The electron affinity and mean nearest-neighbour distance of 6 films that contain oxygen were computed in SIESTA 5.4.2 at the PBE+U level and are listed here.

| crystal | crystal structure | film | electron affinity (eV) | mean nearest-neighbour distance (Å) |
|---|---|---|---|---|
| ZrTiO4(001) | P2/c | 7.6 Å | 3.4 | 1.9501 |
| TiO2(001) | Pbcn | 7.3 Å | 4.1 | 1.8921 |
| Cu2O(111) | Pn-3m | 7.5 Å | 4.2 | 1.8753 |
| BiVO4(110) | I4_1/amd | 7.8 Å | 5.0 | 1.8500 |
| Zr2Ti2SO7(100) | – | 8 Å, S at the surface | 4.1 | 1.9780 |
| HfTiO4(100) | I-4m2 | 7.8 Å | 3.5 | 1.9270 |

Crystals with a larger electron affinity mostly have a smaller mean nearest-neighbour distance. Zr2Ti2SO7(100) and HfTiO4(100) run against this tendency: Zr2Ti2SO7(100) has the larger electron affinity (4.1 eV against 3.5 eV), yet its mean nearest-neighbour distance is larger, 1.9780 Å against 1.9270 Å. The mean nearest-neighbour distance ranges from 1.8500 Å for BiVO4(110) to 1.9780 Å for Zr2Ti2SO7(100).